**Formation energies for a set of crystals that contain copper**

This table holds calculated formation energies for 8 crystals that contain copper. The calculations used PBEsol and were run in Quantum ESPRESSO 7.5. The mean atomic mass is not a calculated result. It follows from the formula.

| crystal | formation energy (eV/atom) | mean atomic mass (u) |
|---|---|---|
| AlCuTe2 (Ama2) | −0.24 | 86 |
| ZrCu (WC type) | 0.16 | 77 |
| NbCuAg2O4 (P-6m2) | −0.99 | 55 |
| Ti3Cu (Pm-3n) | −0.09 | 52 |
| GaIn3Cu4O8 (P-3m1) | −1.20 | 50 |
| FeCo4CuS8 (F-43m) | −0.54 | 44 |
| Cu4SiSnO8 (C2/m) | −1.20 | 38 |
| CuF2 (P2_1/c) | −1.46 | 34 |

The formation energy and the mean atomic mass tend to increase together in this table. An exception: ZrCu has a higher formation energy than AlCuTe2 (0.16 eV/atom against −0.24 eV/atom), yet its mean atomic mass of 77 u is lower than the 86 u of AlCuTe2.

Of the crystals listed, 3 contain oxygen. Their mean formation energy is −1.13 eV/atom, against −0.43 eV/atom for the others. The formation energy ranges from −1.46 eV/atom for CuF2 to 0.16 eV/atom for ZrCu.